Table of degree of spin polarisation near the Fermi level, density of states near the Fermi level and net spin moment per atom for crystals of space group P4/mmm that contain oxygen

We use VASP 6.6.1 to calculate, with SCAN, the degree of spin polarisation near the Fermi level, density of states near the Fermi level and net spin moment per atom of 8 crystals of space group P4/mmm that contain oxygen. The table collects the results. The structures come from an earlier relaxation with PBEsol. Unlike the other columns, the mean atomic mass is not a calculated result but follows from the formula.

| crystal | degree of spin polarisation (%) | mean atomic mass (u) | DOS within 0.2 eV of the Fermi level (states/eV per atom) | net moment per atom (μB) |
|---|---|---|---|---|
| Ir2Pb2O5 | 48 | 97.65 | 0.5 | 0.182 |
| SrCoAsO2 | 16 | 50.69 | 0.6 | 0.498 |
| Ba2MnFeO6 | 67 | 48.14 | 0.1 | 0.699 |
| RbVO2 | 100 | 42.10 | 0.7 | 0.500 |
| Sr2Mn2O5 | 45 | 40.57 | 0.1 | 0.764 |
| CaFeO2 | 66 | 31.98 | 0.3 | 0.862 |
| KVO2 | 100 | 30.51 | 0.6 | 0.500 |
| MgCrO2 | 60 | 27.07 | 0.2 | 0.781 |

The net spin moment per atom is largest for CaFeO2 and smallest for Ir2Pb2O5: 0.862 μB against 0.182 μB. The net spin moment per atom and the mean atomic mass mostly move in opposite directions in this table. Sr2Mn2O5 and KVO2 break the tendency. The net spin moment per atom is larger for Sr2Mn2O5 (0.764 μB, against 0.500 μB), while the mean atomic mass is higher for Sr2Mn2O5 (40.57 u, against 30.51 u).